Computed maximum atomic spin moment, lattice parameter a and density of selected crystals with the spinel structure that contain sulfur

Listed are 7 crystals with the spinel structure that contain sulfur together with their maximum atomic spin moment, lattice parameter a and density. The values were calculated in VASP 6.6.1 with r2SCAN. Unlike the other columns, the mean atomic mass is obtained from the formula alone and not from the calculations.

| crystal | max. spin moment of an atom (μB) | mean atomic mass (u) | a (Å) | density (g/cm³) |
|---|---|---|---|---|
| Cr2HgS4 | 3.1 | 61.83 | 10.30 | 5.3 |
| Cr2CdS4 | 3.1 | 49.23 | 10.28 | 4.2 |
| Cr2CuS4 | 3.0 | 42.25 | 9.83 | 4.1 |
| ZnCr2S4 | 3.0 | 42.52 | 10.00 | 4.0 |
| Cr2FeS4 | 3.4 | 41.15 | 9.95 | 3.9 |
| MnCr2S4 | 4.3 | 41.02 | 10.12 | 3.7 |
| MgCr2S4 | 3.1 | 36.65 | 10.17 | 3.2 |

Of all entries, the density is highest for Cr2HgS4 and lowest for MgCr2S4, the values being 5.3 g/cm³ and 3.2 g/cm³ respectively. A tendency can be seen for the mean atomic mass to be higher in those crystals whose density is higher.

Cr2CuS4 and ZnCr2S4 illustrate that the relation is not strict: Cr2CuS4 has the higher density of the two (4.1 g/cm³ against 4.0 g/cm³), yet the lower mean atomic mass (42.25 u against 42.52 u). Although its atoms are heavier, ZnCr2S4 is the less dense of the two, because they take up more room: a volume per atom of 17.845 Å³ against 16.980 Å³ for Cr2CuS4.